This table lists the change in volume per atom and distance to the site's neighbours of 8 point defects in crystals that contain germanium, calculated with PBEsol in GPAW.

| crystal | crystal structure | defect | change in volume (%) | mean distance to neighbours (Å) |
|---|---|---|---|---|
| SiGe5C2 | R3m | B-doped, cell of 32 atoms | -3.11 | 2.05 |
| SiGeSn | P3m1 | B-doped, cell of 36 atoms | -2.76 | 2.21 |
| Si15Ge | P3m1 | B-doped, cell of 48 atoms | -1.96 | 2.07 |
| BaPtGe | P2_13 | 25% K | -0.34 | 3.78 |
| Ti4Co7Ge6 | Im-3m | Cu-doped, cell of 34 atoms | 1.25 | 2.42 |
| SiGe | P-6m2 | Sb-doped, cell of 36 atoms | 1.76 | 2.61 |
| Si5Ge6Sn | P3m1 | Bi-doped, cell of 48 atoms | 1.97 | 2.70 |
| Ge | R-3 | 6.25% Sn | 2.84 | 2.66 |

The largest change in volume per atom in the table belongs to Ge with 6.25% Sn, at 2.84 %, and the smallest change in volume per atom belongs to B-doped SiGe5C2, at -3.11 %. In most cases, the crystals with a larger change in volume per atom also show a larger distance to the site's neighbours.

Sb-doped SiGe doesn't follow this tendency: its change in volume per atom is larger than that of BaPtGe with 25% K (1.76 % against -0.34 %), yet its distance to the site's neighbours is smaller (2.61 Å against 3.78 Å). The mean change in volume per atom is -0.82 % across the 5 crystals that contain silicon, compared with 1.25 % across the others.